## Computed mean nearest-neighbour distance, elastic constant C12 and maximum zone-centre phonon frequency without LO shift for crystals that contain bromine

The table below lists the mean nearest-neighbour distance, elastic constant C12 and maximum zone-centre phonon frequency without LO shift of 15 crystals that contain bromine, all calculated with MACE-MPA-0+D3(BJ) in MACE 0.3.16.

| crystal | mean nearest-neighbour distance (Å) | C12 (GPa) | max. phonon at Γ, no LO shift (cm⁻¹) |
|---|---|---|---|
| K2SrH2Br2 (P4/mmm) | 2.79 | 7 | 1230 |
| K2CaH2Br2 (P4/mmm) | 2.66 | 16 | 1115 |
| K2ZnH2Br2 (P4/mmm) | 2.46 | 31 | 931 |
| K2CdH2Br2 (P4/mmm) | 2.59 | 25 | 927 |
| LiBrO3 (R3m) | 1.74 | 32 | 717 |
| Hf2BrN2Cl (R3m) | 2.35 | 91 | 598 |
| Bi2IBrO2 (P4mm) | 2.65 | 51 | 454 |
| CaMgPBr (R3m) | 2.71 | 37 | 322 |
| Mg2PBr (P-6m2) | 2.60 | 55 | 301 |
| CuSbPBr (P3m1) | 2.56 | 33 | 232 |
| Cs2ScCoBr6 (P-3m1) | 2.87 | 9 | 231 |
| CsBaBr2Cl (P4/mmm) | 3.31 | 2 | 215 |
| Na4BrCl3 (I4/mmm) | 2.80 | 8 | 197 |
| La2GeBr2 (R-3m) | 3.06 | 21 | 183 |
| CsPbBr2Cl (P4/mmm) | 3.14 | 7 | 130 |

Looking down the elastic constant C12 column, the largest value belongs to Hf2BrN2Cl (91 GPa) and the smallest to CsBaBr2Cl (2 GPa). On the whole, crystals with a higher elastic constant C12 have a smaller mean nearest-neighbour distance, though not every pair follows this. Not every crystal fits, though. Bi2IBrO2 has a higher elastic constant C12 than K2ZnH2Br2 (51 GPa against 31 GPa), yet a larger mean nearest-neighbour distance (2.65 Å against 2.46 Å). If we split the table, the 3 crystals that contain caesium come to a mean elastic constant C12 of 6 GPa, against 34 GPa for all others.